Computed longitudinal speed of sound, Poisson's ratio and Young's modulus of crystals of four elements

Calculations with PET-OMAD-S, run in UPET, gave the longitudinal speed of sound, Poisson's ratio and Young's modulus of 11 crystals of four elements, which are listed in the table.

```
crystal       structure  longitudinal speed of sound (km/s)  Poisson's ratio  Young's modulus (GPa)
Si3SnPbC3            Pm                               4.639             0.36                     78
Ga2InCu3O6         C2/m                               5.900             0.34                    143
ZrSiGeC            P3m1                               5.672             0.32                    104
Cd2SiSnAs4         Ama2                               4.053             0.32                     62
SnPb3Se2S2         Pmmm                               3.352             0.30                     63
Sr3VPO8             R3m                               5.614             0.30                    108
Si5GeSnPb            Cm                               4.786             0.29                     81
Si2Ge4SnPb          I-4                               4.171             0.29                     74
Cs2Ag2Br3Cl3       Fmm2                               2.618             0.29                     25
MgAl4GeN6            Cm                               9.271             0.26                    259
YSc2InN4         I4/mmm                               7.589             0.24                    289
```

MgAl4GeN6 gave the highest longitudinal speed of sound of all the crystals listed (9.271 km/s), and Cs2Ag2Br3Cl3 gave the lowest longitudinal speed of sound (2.618 km/s). A higher Young's modulus tended to go with a higher longitudinal speed of sound in this set.

Comparing SnPb3Se2S2 with Cd2SiSnAs4 went against the tendency: the Young's modulus of SnPb3Se2S2 was higher (63 GPa against 62 GPa), yet its longitudinal speed of sound was lower (3.352 km/s against 4.053 km/s). A mean longitudinal speed of sound of 4.200 km/s was found for the 5 crystals that contain tin, and one of 6.111 km/s for all others.